## Density, minimum optical phonon frequency and density of states near the Fermi level computed for a set of crystals of space group P-3m1

The table lists the density, minimum optical phonon frequency and density of states near the Fermi level of 10 crystals of space group P-3m1, calculated with LDA in CP2K 2026.2.

```
crystal,density (g/cm³),min. optical phonon at Γ (cm⁻¹),DOS within 0.2 eV of the Fermi level (states/eV per atom)
Al2Cu,4.679,162,0.234
YSc2N3,5.144,158,0.035
ZnNiSn2,8.293,123,0.370
SbAs2Te2S,6.457,45,0.467
In2Ge2Te5,6.685,31,0.255
GeSeS,5.055,28,0.202
AgSn,8.949,16,0.419
AlSb2P3,5.174,-30,0.352
BSbP2,4.787,-48,0.265
Sc2BN3,4.398,-509,0.018
```

A higher density mostly goes with a higher density of states near the Fermi level in this table. Compared with Al2Cu, YSc2N3 goes against the tendency. Its density is higher (5.144 g/cm³ against 4.679 g/cm³), but its density of states near the Fermi level is lower (0.035 states/eV per atom against 0.234 states/eV per atom). The mean density of states near the Fermi level is 0.361 states/eV per atom for the 3 crystals that contain antimony and 0.219 states/eV per atom for the others. YSc2N3 and AlSb2P3 have nearly the same density (5.144 g/cm³ and 5.174 g/cm³) but clearly different densities of states near the Fermi level (0.035 states/eV per atom and 0.352 states/eV per atom). LDA usually gives volumes slightly smaller than measured ones. The calculated densities are therefore slightly too high. Imaginary phonon frequencies appear as negative entries in the table. A negative entry therefore marks the structure as unstable in this form.